Data set: point defects in crystals that contain gallium and their substitution energy, distance to the site's neighbours and change in volume per atom

We consider 10 point defects in crystals that contain gallium. For each of them, substitution energy, distance to the site's neighbours and change in volume per atom were calculated with MACE-MPA-0, using MACE.

```
crystal,crystal structure,defect,substitution energy (eV),mean distance to neighbours (Å),change in volume (%)
GaInN2,P3m1,"B-doped, cell of 36 atoms",1.5,1.70,-3.4
MgScGaO4,R3m,"Li-doped, cell of 28 atoms",2.4,2.02,-0.7
Ga,Cmce,"Si-doped, cell of 32 atoms",0.5,2.67,-0.5
GaB5As6,Cm,"Ge-doped, cell of 36 atoms",0.8,2.12,-0.2
Al3Ga2InN6,P3m1,"Fe-doped, cell of 36 atoms",2.1,2.01,0.1
AlGa3In2N6,P3m1,"C-doped, cell of 36 atoms",2.9,2.00,0.5
AlGaInP3,Imm2,"Ge-doped, cell of 30 atoms",1.3,2.52,0.7
Al2GaInSb4,Cm,"Pb-doped, cell of 32 atoms",0.6,2.93,0.7
Ga2SbAs,Pmm2,"Sn-doped, cell of 24 atoms",0.8,2.64,2.2
AlGaInAs3,Cm,"Hg-doped, cell of 24 atoms",1.3,2.65,2.4
```

Look at the column for the substitution energy. Its largest entry, 2.9 eV, is that of C-doped AlGa3In2N6. Its smallest entry, 0.5 eV, is that of Si-doped Ga. Next we compare the substitution energy with the distance to the site's neighbours. Crystals with a higher substitution energy mostly have a smaller distance to the site's neighbours. An example against the trend is Li-doped MgScGaO4 compared with B-doped GaInN2. With 2.4 eV against 1.5 eV, Li-doped MgScGaO4 has the higher substitution energy. Its distance to the site's neighbours, however, is larger: 2.02 Å against 1.70 Å. We now average the substitution energy over two groups. For the 3 crystals that contain nitrogen, the mean is 2.2 eV. For all others it is 1.1 eV.